**Worked example: minimum direct gaps of crystals that contain calcium**

In this example, 8 crystals that contain calcium are compared. Their minimum direct gaps were calculated with RPBE, using GPAW. For the relaxation of the crystal structures, which was done before these calculations, PBEsol had been used. The column of mean atomic mass was not produced by the calculations. It is simply worked out from the formula.

```
crystal,minimum direct gap (eV),mean atomic mass (u)
BaCaHf2O6 (P4/mmm),3.8,63
CaZr2PbO6 (Amm2),3.4,53
BaCaZr2O6 (Amm2),3.8,46
BaCaZr2O6 (Pmm2),3.6,46
BaCaZr2O6 (Imm2),3.8,46
CaLiAgS2 (I-4m2),1.3,44
Ca2ScNbO6 (P4/mmm),1.5,31
Ca2TiSiO6 (P4/mmm),2.6,25
```

A mean minimum direct gap of 3.8 eV is found for the 4 crystals that contain barium, and one of 2.2 eV for all the others. As a rule, crystals with a higher mean atomic mass are seen to have a larger minimum direct gap as well, although there are exceptions.

An exception to this tendency is formed by CaZr2PbO6 and BaCaZr2O6 (Amm2). The mean atomic mass of CaZr2PbO6 is higher (53 u against 46 u), yet its minimum direct gap (3.4 eV) is smaller than that of BaCaZr2O6 (Amm2) (3.8 eV). Another exception is seen when CaLiAgS2 is compared with Ca2TiSiO6. Although the mean atomic mass of CaLiAgS2 is higher (44 u versus 25 u), the minimum direct gap of CaLiAgS2 is smaller, with 1.3 eV against 2.6 eV.